Using VASP, I obtained the reflectance at 589 nm, band gap and formation energy of 11 crystals of four elements at the SCAN level. These calculated values are listed in the table. The mean atomic mass is given for reference and comes from the chemical formula, not from any calculation.

```
crystal     structure  reflectance at 589 nm (%)  band gap (eV)  mean atomic mass (u)  formation energy (eV/atom)
Zr2TiTaN2        Amm2                       49.8           0.00                    73                     -1.2991
Zr2HfTiN2        Amm2                       47.4           0.00                    73                     -1.4094
LaTaSn2O6       Fm-3m                       25.3           1.51                    65                     -2.2250
ScTaSn2O6       Fm-3m                       24.4           2.20                    56                     -2.4334
Ta2PbBi2O9     I4/mmm                       19.9           2.07                    81                     -2.2342
BaTa2Bi2O9     I4/mmm                       18.5           2.45                    76                     -2.5549
SrCaSn2O6      P4/mmm                       10.6           2.30                    46                     -2.4537
BaHfSb2O8       P-3m1                        9.8           3.02                    57                     -2.2684
BaHfN2O8        P-3m1                        8.8           3.70                    39                     -1.4435
BaHfAs2O8       P-3m1                        8.3           4.46                    49                     -2.4521
BaHfP2O8        P-3m1                        7.0           5.11                    42                     -3.1972
```

At 49.8 %, the reflectance at 589 nm of Zr2TiTaN2 is the highest in the table. The lowest reflectance at 589 nm, 7.0 %, belongs to BaHfP2O8. On the whole, the band gap falls as the reflectance at 589 nm rises: where the reflectance at 589 nm is higher, the band gap is mostly smaller.

I find a departure from this tendency in ScTaSn2O6 and Ta2PbBi2O9. The reflectance at 589 nm is 24.4 % for ScTaSn2O6 and 19.9 % for Ta2PbBi2O9, so it is higher for ScTaSn2O6, yet the band gap of ScTaSn2O6, 2.20 eV, is larger than the 2.07 eV of Ta2PbBi2O9. Averaged over the 3 crystals that contain nitrogen, the reflectance at 589 nm is 35.3 %. For the other crystals the mean is 15.5 %. In the series BaHfN2O8 8.8 %, BaHfP2O8 7.0 %, BaHfAs2O8 8.3 %, BaHfSb2O8 9.8 %, where only one element changes down a group, the reflectance at 589 nm does not change in one direction throughout.